**Longitudinal speed of sound, elastic constant C33 and band gap across crystals of space group R-3m**

Calculated longitudinal speed of sound, elastic constant C33 and band gap for 9 crystals of space group R-3m. Method: PBEsol. Code: Quantum ESPRESSO 7.5. Band gaps here come from PBEsol. They are usually smaller than measured values.

| crystal | longitudinal speed of sound (km/s) | C33 (GPa) | band gap (eV) |
|---|---|---|---|
| Li | 6.068 | 29 | 0.000 |
| Ba2SbCl | 2.936 | 22 | 0.742 |
| NaP3 | 3.130 | 20 | 0.766 |
| ScAl2InN4 | 8.699 | 491 | 1.479 |
| NaYSe2 | 4.136 | 58 | 1.717 |
| KYSe2 | 4.137 | 63 | 1.775 |
| Sr2IN | 4.088 | 85 | 1.847 |
| LaAgF4 | 3.930 | 66 | 2.321 |
| SrCdF4 | 4.928 | 129 | 4.065 |

The band gap of SrCdF4 is the largest here, 4.065 eV. That of Li is the smallest, 0.000 eV. Trend: larger band gap, higher elastic constant C33. It holds for most rows, not all. One case that does not fit: LaAgF4 against ScAl2InN4. The band gap of LaAgF4 is larger (2.321 eV against 1.479 eV). Its elastic constant C33 is lower (66 GPa against 491 GPa).